**Substitution energy and change in volume per atom across a set of point defects in crystals that contain aluminium**

I ran SevenNet-0 calculations in SevenNet 0.13.0 for 13 point defects in crystals that contain aluminium, and the table gives the resulting substitution energy and change in volume per atom.

```
crystal      crystal structure                      defect  substitution energy (eV)  change in volume (%)
Al4SbAsP2                P-42m  Se-doped, cell of 32 atoms                      -0.2                 0.712
La2MgZn3Al4              P-4m2  Sn-doped, cell of 30 atoms                      -0.1                 1.178
AlIn5N6                     Cm  Sn-doped, cell of 36 atoms                       0.0                -0.289
ScAl2              cubic Laves  Hf-doped, cell of 24 atoms                       0.1                -0.860
Al3CoAg2                  P3m1  Ge-doped, cell of 24 atoms                       0.2                 0.715
Al4CuRu                   R-3m  Cd-doped, cell of 24 atoms                       0.7                 1.384
Al3Rh                   P4/mmm  Au-doped, cell of 32 atoms                       1.5                 1.107
Al2GaCo2                  P3m1  Cu-doped, cell of 30 atoms                       1.7                -0.151
ScAlO3                     R32  Si-doped, cell of 40 atoms                       1.9                -1.222
AlPt                     P2_13  Ga-doped, cell of 32 atoms                       1.9                 0.735
Al2Pt             antifluorite  Mn-doped, cell of 24 atoms                       2.4                -1.030
GaAlN2                  Pmc2_1  Zn-doped, cell of 32 atoms                       3.6                 1.317
ScZnAlO4                   R3m  Hg-doped, cell of 28 atoms                       8.1                 5.278
```

The change in volume per atom ranged from -1.222 % for Si-doped ScAlO3 up to 5.278 % for Hg-doped ScZnAlO4. In this table the substitution energy and the change in volume per atom showed no clear relation. The energies refer to neutral defects, with the pure elements as the source and sink of atoms.